Exercise: transverse speed of sound and bulk modulus across crystals that contain titanium

Using UPET with PET-OMat-S, transverse speed of sound and bulk modulus were computed for 15 crystals that contain titanium, and these values make up the table below. The mean atomic mass is not a calculated result: it follows directly from the formula.

| crystal | transverse speed of sound (km/s) | bulk modulus (GPa) | mean atomic mass (u) |
|---|---|---|---|
| TiAl2CoPt2 (Amm2) | 2.745 | 175.6 | 91.8 |
| TiTaAlRu (P4mm) | 2.643 | 154.9 | 89.2 |
| TiTaSiGe (Pmm2) | 2.475 | 141.7 | 82.4 |
| Ti8Mn4BeOs3 (Pm-3m) | 2.923 | 180.5 | 73.9 |
| ZrHfTiAlN (Pmma) | 3.394 | 134.2 | 71.7 |
| TiTa2NbN4 (Pmm2) | 4.420 | 310.3 | 69.8 |
| BaTiAg2S4 (I222) | 1.791 | 35.5 | 66.1 |
| TiBiO3 (cubic perovskite) | 2.667 | 179.3 | 61.0 |
| Zr2HfTiN4 (P4/mmm) | 3.987 | 245.0 | 58.1 |
| TiVMnCo (P4mm) | 3.328 | 185.3 | 53.2 |
| HfTi2Nb2C2N3 (Imm2) | 4.312 | 266.3 | 52.6 |
| TiTa2NbO8 (Pmmm) | 3.760 | 217.8 | 52.6 |
| TiAlGa2P4 (Pm) | 2.913 | 72.7 | 42.3 |
| Ti4NbN5 (Immm) | 4.949 | 277.1 | 35.4 |
| Ti6BC3 (Amm2) | 5.160 | 189.0 | 33.4 |

The bulk modulus ranges from 35.5 GPa for BaTiAg2S4 up to 310.3 GPa for TiTa2NbN4. Next, set bulk modulus against transverse speed of sound. On the whole, the crystals with a higher bulk modulus are those with a higher transverse speed of sound. Compare TiBiO3 with ZrHfTiAlN. With 179.3 GPa against 134.2 GPa, TiBiO3 has the higher bulk modulus, and still its transverse speed of sound is lower: 2.667 km/s against 3.394 km/s.